**Maximum atomic spin moments in a set of crystals of space group I4_1/amd**

The maximum atomic spin moments shown here for 6 crystals of space group I4_1/amd were obtained by calculation, with PW91 as the method and FLEUR as the program. For the structures themselves we relied on a previous relaxation with PBE. The mean atomic mass comes straight from the formula and is not an outcome of the calculations.

| crystal | max. spin moment of an atom (μB) | mean atomic mass (u) |
|---|---|---|
| CaMnSe2 | 4.37 | 63.2 |
| MnPbSe2 | 4.32 | 105.0 |
| MnZnO2 | 4.29 | 38.1 |
| MnFeO2 | 4.09 | 35.7 |
| MnNiO2 | 4.07 | 36.4 |
| MnCoO2 | 3.90 | 36.5 |

As a rule, though not a strict one, the crystals with a higher mean atomic mass are also those with a larger maximum atomic spin moment. MnCoO2 does not fit this tendency: its mean atomic mass is higher than that of MnFeO2 (36.5 u against 35.7 u), yet its maximum atomic spin moment is smaller (3.90 μB against 4.09 μB). Of all the crystals listed, CaMnSe2 has the largest maximum atomic spin moment (4.37 μB) and MnCoO2 the smallest (3.90 μB).